For 6 films that contain tin, the band gap, ionisation energy and electron affinity given here were calculated with PBE, using SIESTA. The calculations start from structures that had already been relaxed at the r2SCAN level.

| crystal | crystal structure | film | band gap (eV) | ionisation energy (eV) | electron affinity (eV) |
|---|---|---|---|---|---|
| HfSnO4(010) | P2_1/c | 9.6 Å | 2.4 | 7.64 | 5.2 |
| Cs2SnI6(111) | Fm-3m | 13.3 Å | 0.4 | 5.38 | 5.0 |
| SiSn(010) | Imm2 | 7.4 Å, H-capped | 1.1 | 4.68 | 3.6 |
| SnPbSe2(11-20) | R-3m | 8.7 Å | 1.0 | 4.46 | 3.5 |
| Si3Sn(11-20) | P3m1 | 10.0 Å, H-capped | 1.2 | 4.51 | 3.3 |
| BaSnS2(010) | P2_1/c | 12.5 Å | 2.0 | 3.58 | 1.6 |

No consistent relation between the band gap and the electron affinity can be seen in these data. Of all entries, the band gap is largest for HfSnO4(010) and smallest for Cs2SnI6(111), the values being 2.4 eV and 0.4 eV respectively.